Crystals that contain aluminium: calculated volume per atom and formation energy

Calculations with r2SCAN in the unnamed plane-wave code supplied the volume per atom and formation energy shown here for 12 crystals that contain aluminium. The mean atomic mass needs no calculation beyond the formula itself. Whether every one of these crystals can be made is not shown by calculations like these, and some exist only on paper.

```
crystal    structure  volume per atom (Å³)  mean atomic mass (u)  formation energy (eV/atom)
AlGaSiO5          Pc                 11.17                  25.6                      −2.809
Sc4AlGaN6       C2/m                 10.52                  30.0                      −1.683
Mg5ZnAl2        Amm2                 19.36                  30.1                       0.017
YSc2Al2N5        R3m                 10.76                  30.3                      −1.687
Ga3AlN4         Amm2                 11.62                  36.5                      −0.844
TaVAl6        P4/mmm                 15.06                  49.2                      −0.352
Al3NiCuRu       Cmcm                 12.91                  50.7                      −0.380
AlCd2AgO4      I-42m                 14.32                  53.0                      −1.626
AlGa3As3N       P3m1                 19.85                  59.4                      −0.279
AlGaInAs3     C222_1                 24.59                  72.7                      −0.476
AlMo3           Immm                 15.36                  78.7                      −0.111
ZnAlIr4B4       C2/m                 11.20                  90.4                      −0.412
```

Volume per atom and formation energy tend to rise together here: where the volume per atom is larger, the formation energy is usually higher too. For AlCd2AgO4 (volume per atom 14.32 Å³, formation energy −1.626 eV/atom) and ZnAlIr4B4 (volume per atom 11.20 Å³, formation energy −0.412 eV/atom), the tendency fails: the larger volume per atom belongs to AlCd2AgO4, yet its formation energy is lower. Close in volume per atom, at 11.17 Å³ and 11.20 Å³, the crystals AlGaSiO5 and ZnAlIr4B4 still differ markedly in formation energy, with −2.809 eV/atom and −0.412 eV/atom.